Bromine-doped crystals: change in volume per atom, distance to the site's neighbours and maximum gap near the Fermi level

The table below lists the change in volume per atom, distance to the site's neighbours and maximum gap near the Fermi level of 7 bromine-doped crystals, calculated with r2SCAN in VASP 6.6.1.

```
crystal   crystal structure                      defect  change in volume (%)  mean distance to neighbours (Å)  max. gap near the Fermi level (eV)
BaI2                  P-62m  Br-doped, cell of 27 atoms                 -1.18                             3.35                                3.47
BaTe              CsCl type  Br-doped, cell of 32 atoms                 -0.88                             3.72                                1.28
SrCa4S5                R-3m  Br-doped, cell of 30 atoms                  0.54                             3.03                                2.85
AlCdBiTe                R3m  Br-doped, cell of 28 atoms                  1.22                             2.94                                0.30
SiO2                 P6_322  Br-doped, cell of 36 atoms                  1.52                             2.46                                3.49
ZnCdSe2                P3m1  Br-doped, cell of 36 atoms                  1.58                             2.81                                1.23
Mg3SeS2                P3m1  Br-doped, cell of 24 atoms                  2.64                             2.87                                2.88
```

In general, the larger the distance to the site's neighbours, the smaller the change in volume per atom, although the trend is not strict. The trend does not hold for every pair. Br-doped Mg3SeS2 has the larger distance to the site's neighbours (2.87 Å against 2.46 Å), yet its change in volume per atom is larger than that of Br-doped SiO2 (2.64 % against 1.52 %). Of all entries, Br-doped Mg3SeS2 has the largest change in volume per atom (2.64 %) and Br-doped BaI2 the smallest (-1.18 %).